Calculated volume per atom, density and degree of spin polarisation near the Fermi level of crystals of space group Pmm2 that contain copper

Listed below are the calculated volume per atom, density and degree of spin polarisation near the Fermi level of 8 crystals of space group Pmm2 that contain copper. The calculations were done with PBE in VASP 6.6.1. The mean atomic mass is given for reference. It depends only on the formula and was not computed.

```
crystal,volume per atom (Å³),density (g/cm³),degree of spin polarisation (%),mean atomic mass (u)
CoCuAuPt,14.28,14.96,70,128.63
MnCoCu3Pd3,13.57,9.54,64,77.97
Co5Cu3,11.30,8.92,63,60.66
MnCoCuPd,13.18,8.94,61,70.96
CoNiCu2,11.40,8.91,55,61.18
CuAuPtRu,14.98,15.43,10,139.17
ZrCrCu6,13.71,7.94,7,65.56
FeCuRe2,13.38,15.26,6,122.95
```

Looking down the table, one sees that the mean atomic mass mostly follows the volume per atom: crystals with a larger volume per atom usually have a higher mean atomic mass. The trend does not hold for ZrCrCu6 and FeCuRe2. Although ZrCrCu6 has the larger volume per atom of the two (13.71 Å³ against 13.38 Å³), its mean atomic mass is lower than that of FeCuRe2 (65.56 u against 122.95 u).